# Calculated density, birefringence and volume per atom of crystals of space group P3m1

Below are 9 crystals of space group P3m1 with their density, birefringence and volume per atom, all calculated with PBEsol using VASP.

| crystal | density (g/cm³) | birefringence, extraordinary less ordinary index | volume per atom (Å³) |
|---|---|---|---|
| AlAgS2 | 4.6 | 0.18 | 17.9 |
| Mg4TiSiO8 | 3.3 | 0.06 | 10.9 |
| K3NaTeSO8 | 3.2 | 0.01 | 16.1 |
| TiGe3O8 | 2.5 | 0.00 | 21.7 |
| Ti3GeO8 | 2.0 | 0.00 | 23.4 |
| Cs3BiSbBr9 | 4.6 | -0.01 | 37.4 |
| Al2GaP3 | 2.9 | -0.02 | 20.3 |
| Ca2PI | 3.1 | -0.12 | 31.8 |
| Ca2AsI | 3.5 | -0.16 | 33.3 |

Where the volume per atom is larger, the birefringence tends to be lower. Compare Ti3GeO8 and Al2GaP3: Ti3GeO8 has the larger volume per atom (23.4 Å³, 20.3 Å³), but the higher birefringence (0.00, -0.02).